Below are 13 films that contain silver. The surface energy and mean nearest-neighbour distance in the table come from r2SCAN calculations run in VASP 6.6.1.

```
crystal            crystal structure    film  surface energy (J/m²)  mean nearest-neighbour distance (Å)
Ag3Sn(0001)                 P6_3/mmc   4.7 Å                  0.709                               2.9472
InAg3(111)                Cu3Au type   7.2 Å                  0.726                               2.9385
LaAgSb2(100)                  P4/nmm   8.8 Å                  0.887                               2.9055
MgAg3(111)                Cu3Au type   9.4 Å                  0.925                               2.8744
CsAgCl2(001)                    Cmcm  11.1 Å                  0.173                               2.7925
CaAgAs(11-20)               P6_3/mmc   8.8 Å                  0.896                               2.6938
MgAl2AgAu2(10-10)              P-3m1   7.8 Å                  1.073                               2.6109
TiCu2AgW(110)                   I4mm   3.8 Å                  1.772                               2.5390
BaAg2SnS4(010)                  I222   3.6 Å                  0.285                               2.4814
Ag2S(010)                       Cmcm  13.9 Å                  0.260                               2.4220
CuAgS(010)                      Cmcm  13.4 Å                  0.444                               2.2801
AgO(001)                      P2_1/c   5.4 Å                  0.801                               2.0577
Ag3O4(010)                    P2_1/c   9.2 Å                  1.139                               2.0117
```

There is no clear trend between the surface energy and the mean nearest-neighbour distance here. Ag3Sn(0001) has the largest mean nearest-neighbour distance in the table at 2.9472 Å, and Ag3O4(010) the smallest mean nearest-neighbour distance at 2.0117 Å.